Crystals that contain carbon: transverse speed of sound, elastic constant C44, elastic constant C12 and shear modulus

Below are the transverse speed of sound, elastic constant C44, elastic constant C12 and shear modulus of 17 crystals that contain carbon. All values come from calculations with MACE-MPA-0 in MACE.

| crystal | structure | transverse speed of sound (km/s) | C44 (GPa) | C12 (GPa) | shear modulus (GPa) |
|---|---|---|---|---|---|
| HfSi4Ge2C3 | I-4m2 | 2.40 | 27.01 | 60.8 | 30.0 |
| ScC | rock salt | 3.73 | 33.85 | 79.3 | 51.3 |
| ZrTaAlC | P-6m2 | 3.29 | 89.63 | 96.6 | 89.0 |
| CaNi3C | Pm-3m | 2.57 | 27.99 | 101.5 | 40.6 |
| HfTaAlC | P-6m2 | 3.01 | 103.18 | 109.5 | 97.0 |
| HfTaSiC | R3m | 2.28 | 50.57 | 125.3 | 58.7 |
| ZrHf4PC4 | R3m | 3.68 | 154.00 | 135.3 | 146.7 |
| Hf2CO | R-3m | 2.90 | 92.99 | 145.1 | 110.1 |
| TiTaNb2C4 | P4/mmm | 4.84 | 171.69 | 156.5 | 203.3 |
| Hf4Al3C6 | P6_3/mmc | 4.08 | 151.25 | 156.6 | 152.7 |
| Hf5CN4 | R-3m | 3.33 | 161.03 | 173.4 | 150.4 |
| HfTaNbC3 | P3m1 | 4.24 | 229.05 | 181.8 | 208.6 |
| HfNb4C5 | R-3m | 4.56 | 208.89 | 185.9 | 181.9 |
| HfTaC2 | P4/nmm | 4.12 | 208.75 | 210.0 | 229.5 |
| NbMnC2 | P6_3/mmc | 3.98 | 104.00 | 210.9 | 114.4 |
| HfTa2C3 | I4/mmm | 4.09 | 206.81 | 230.8 | 231.0 |
| Nb2VCN2 | I4mm | 3.88 | 80.75 | 257.8 | 109.3 |

Where the transverse speed of sound is higher, the shear modulus is usually higher too. An exception is ScC against Hf2CO: ScC has the higher transverse speed of sound of the two (3.73 km/s against 2.90 km/s), yet its shear modulus of 51.3 GPa is lower than that of Hf2CO (110.1 GPa). The 5 crystals that contain niobium have a mean transverse speed of sound of 4.30 km/s, the others one of 3.29 km/s.